The following table gives calculated values for the energy above the bulk and density of states near the Fermi level of 7 sheets that contain sulfur. The calculations were carried out in VASP with rVV10.

```
crystal,form,energy above the bulk (J/m²),DOS within 0.2 eV of the Fermi level (states/eV per atom)
Fe2P2Se3S3,single layer,0.4,0.64
FeS,single layer,0.5,0.52
NiPS4,2 layers,0.4,0.40
CrGa2S4,single layer,0.4,0.40
VSnS4,2 layers,0.4,0.38
VPtSnS6,2 layers,0.5,0.33
CoSBr,2 layers,0.4,0.31
```

In this table, density of states near the Fermi level and energy above the bulk show no clear relation to each other. The density of states near the Fermi level ranges from 0.31 states/eV per atom for CoSBr to 0.64 states/eV per atom for Fe2P2Se3S3.